## Results for crystals of three elements: mean nearest-neighbour distance and density

Calculations with PET-OMat-S in UPET have given us the mean nearest-neighbour distance and density of 10 crystals of three elements, which are set out in the table below. No calculation stands behind the mean atomic mass, which we obtained from the formula of each crystal.

```
crystal           mean nearest-neighbour distance (Å)  mean atomic mass (u)  density (g/cm³)
SrMgF4 (P4/mmm)                                  2.30                  31.3            3.841
Mg3V2As3 (R32)                                   2.65                  49.9            4.668
YMnC (P4/nmm)                                    2.26                  52.0            5.748
Mg5CdSe6 (Cm)                                    2.60                  59.0            3.571
Co3PtSi4 (P4mm)                                  2.33                  60.5            8.202
Hf3NbO8 (P-4m2)                                  2.06                  63.0            9.365
Bi2TeO6 (Cmce)                                   2.09                  71.3            8.497
Ga2NiSe4 (I-42m)                                 2.39                  73.4            5.041
BaBiO3 (C2/m)                                    2.30                  78.9            7.593
BaSeS (Cc)                                       2.61                  82.8            4.219
```

As the density becomes higher, the mean nearest-neighbour distance generally becomes smaller, though a few crystals may depart from this pattern. Against this trend, Ga2NiSe4 combines a higher density than SrMgF4 (5.041 g/cm³ versus 3.841 g/cm³) with a mean nearest-neighbour distance that is larger (2.39 Å versus 2.30 Å).